Lattice parameter a and density of crystals of space group P4/m that contain silicon

Below are lattice parameter a and density of 6 crystals of space group P4/m that contain silicon. We calculated them with VASP at the PBE level. Mean atomic masses were not calculated. They were taken from the formulas.

| crystal | a (Å) | density (g/cm³) | mean atomic mass (u) |
|---|---|---|---|
| MgTa11Si8 | 6.726 | 11.724 | 111.97 |
| MgHf11Si8 | 6.991 | 10.172 | 110.62 |
| Y4Pd4SiBi | 7.519 | 7.692 | 101.84 |
| MgTi11Si8 | 6.706 | 4.179 | 38.78 |
| La4InSi4Sn | 7.572 | 5.862 | 90.15 |
| MgZr11Si8 | 7.078 | 5.566 | 62.62 |

In these crystals, density and lattice parameter a do not appear to be related in any clear way. Along MgTi11Si8 6.706 Å, MgZr11Si8 7.078 Å, MgHf11Si8 6.991 Å, the steps down the group do not all shift the lattice parameter a the same way. The lattice parameter a ranges from 6.706 Å for MgTi11Si8 to 7.572 Å for La4InSi4Sn.